# Density of states near the Fermi level, defect formation energy and outward shift of the neighbours of germanium vacancies in crystals that contain tin, as calculated

The table below lists 11 germanium vacancies in crystals that contain tin with their density of states near the Fermi level, defect formation energy and outward shift of the neighbours. All of these values come from PBEsol calculations run in GPAW.

\begin{tabular}{lrrrrr}
\hline
crystal & crystal structure & defect & DOS within 0.4 eV of the Fermi level (states/eV per atom) & defect formation energy (eV) & mean outward shift of neighbours (Å) \\
\hline
Si4Ge3Sn & P3m1 & Ge vacancy (next to 4 Ge), cell of 31 atoms & 0.17 & 2.218 & -0.2 \\
Ge3Sn & P-4m2 & Ge vacancy (next to 2 Ge and 2 Sn), cell of 31 atoms & 0.25 & 1.714 & -0.4 \\
Si2Ge3Sn & P3m1 & Ge vacancy (next to 1 Si and 3 Sn), cell of 23 atoms & 0.24 & 1.282 & -0.4 \\
Si7Ge3Sn2 & P3m1 & Ge vacancy (site 2 of 3), cell of 35 atoms & 0.21 & 3.123 & -0.4 \\
GeSn2C & R3m & Ge vacancy, cell of 27 atoms & 0.19 & -0.619 & -0.4 \\
SiGe5Sn2 & R3m & Ge vacancy (site 1 of 5), cell of 31 atoms & 0.24 & -0.056 & -0.5 \\
Si5Ge2SnC4 & Cm & Ge vacancy (next to 4 Si), cell of 23 atoms & 0.13 & 0.052 & -0.3 \\
Si3Ge4Sn & P3m1 & Ge vacancy (next to 1 Ge and 3 Sn), cell of 31 atoms & 0.20 & 0.832 & -0.4 \\
Si2Ge5Sn & P3m1 & Ge vacancy (next to 4 Si), cell of 31 atoms & 0.20 & 2.343 & -0.6 \\
SiGe2Sn & R3m & Ge vacancy (next to 3 Si and 1 Sn), cell of 27 atoms & 0.24 & 1.411 & -0.5 \\
Si4Ge5Sn & R3m & Ge vacancy (site 2 of 5), cell of 29 atoms & 0.21 & 2.441 & -0.6 \\
\hline
\end{tabular}

The defect formation energy spans from -0.619 eV for the Ge vacancy in GeSn2C up to 3.123 eV for the Ge vacancy in Si7Ge3Sn2. Sorting by defect formation energy tells you little about the outward shift of the neighbours. The two don't follow each other in any obvious way in this set.

These defect energies are for neutral defects, with atoms exchanged with the pure elements.